**Computed maximum instantaneous d-shell moment and maximum lasting d-shell moment for crystals with the Heusler structure that contain cobalt**

I calculated the maximum instantaneous d-shell moment and maximum lasting d-shell moment of 11 crystals with the Heusler structure that contain cobalt with PBEsol+DMFT, using w2dynamics, and collect the results in the table below. All calculations start from structures that I relaxed previously with r2SCAN. The DMFT results are for the paramagnetic state at 600 K. The mean atomic mass column requires no calculation, as it is determined by the formula of each crystal.

```
crystal  max. instantaneous moment of a d shell (μB)  mean atomic mass (u)  max. lasting moment of a d shell (μB)
AlGaCo2                                          1.3                 53.64                                    0.2
TaAlCo2                                          1.5                 81.45                                    0.5
Co2ReGe                                          1.5                 94.18                                    0.5
ZnFeCo2                                          2.7                 59.77                                    2.5
AlFeCo2                                          2.8                 50.17                                    2.5
FeCo2Pb                                          2.8                 95.23                                    2.7
CrCo2Ge                                          3.3                 60.62                                    2.9
MnCo2Ge                                          3.6                 61.36                                    3.4
MnCo2Sn                                          3.7                 72.88                                    3.6
MnCo2Sb                                          3.7                 73.64                                    3.6
MnCo2Pb                                          3.8                 95.00                                    3.7
```

The maximum instantaneous d-shell moment and the maximum lasting d-shell moment broadly go together in this table. A larger maximum instantaneous d-shell moment usually comes with a larger maximum lasting d-shell moment.